**Worked example: effective hole masses of crystals that contain oxygen**

For this exercise, 13 crystals that contain oxygen were calculated with PBEsol in VASP 6.6.1, and the table gives their effective hole masses. The mean atomic mass is not a result of the calculations. It follows directly from the chemical formula.

| crystal | hole mass (mₑ) | mean atomic mass (u) |
|---|---|---|
| BeSiCO (Amm2) | 0.83 | 16.3 |
| Sc2ZnSiO6 (P-6m2) | 0.96 | 27.9 |
| YAl2InO6 (Cm) | 1.76 | 35.4 |
| MgZn2GeO4 (Cm) | 1.01 | 36.5 |
| LiNb2AgO6 (R32) | 1.81 | 39.7 |
| Ca4AsPO (P4/mmm) | 0.35 | 40.3 |
| Si2As2O (Cmc2_1) | 0.61 | 44.4 |
| Zr7P4O8 (P-1) | 0.97 | 46.9 |
| Y2TaNbO8 (C2) | 1.81 | 48.3 |
| La2ScGaO6 (P2_1/c) | 1.14 | 48.8 |
| BaSrZnTeO6 (F-43m) | 1.09 | 51.4 |
| SrTiBi2O6 (R32) | 0.55 | 64.9 |
| SrW2PbO8 (I-4) | 2.15 | 65.9 |

Knowing the effective hole mass of a crystal here tells us little about its mean atomic mass. Looking down the effective hole mass column, the largest value belongs to SrW2PbO8 (2.15 mₑ) and the smallest to Ca4AsPO (0.35 mₑ).